Here we compare 6 crystals that contain nitrogen. For each, the table gives the effective hole mass, band gap and effective electron mass. These were calculated with BLYP, using SIESTA 5.4.2. The crystal structures were relaxed beforehand with r2SCAN.

| crystal | structure | hole mass (mₑ) | band gap (eV) | electron mass (mₑ) |
|---|---|---|---|---|
| Ga3In2N5 | R3m | 0.21 | 0.3 | 0.068 |
| YAl5N6 | P4/mmm | 0.27 | 0.7 | 0.184 |
| YSc6InN8 | C2/m | 0.40 | 0.5 | 0.293 |
| Al5InN6 | P4/mmm | 0.47 | 2.2 | 0.465 |
| Sc3Al2GaN6 | Cm | 0.63 | 2.4 | 0.830 |
| Si3N4 | Fd-3m | 0.83 | 3.6 | 0.391 |

Crystals with a larger effective hole mass mostly have a larger band gap as well. This is a tendency, not a strict rule. An exception appears with YSc6InN8 and YAl5N6. Of the two, YSc6InN8 has the larger effective hole mass: 0.40 mₑ versus 0.27 mₑ. Its band gap, however, is smaller: 0.5 eV versus 0.7 eV. Consider the 3 crystals that contain indium. Their band gap averages 1.0 eV. For all other crystals, the average is 2.2 eV. The range of the band gap runs from 0.3 eV for Ga3In2N5 to 3.6 eV for Si3N4.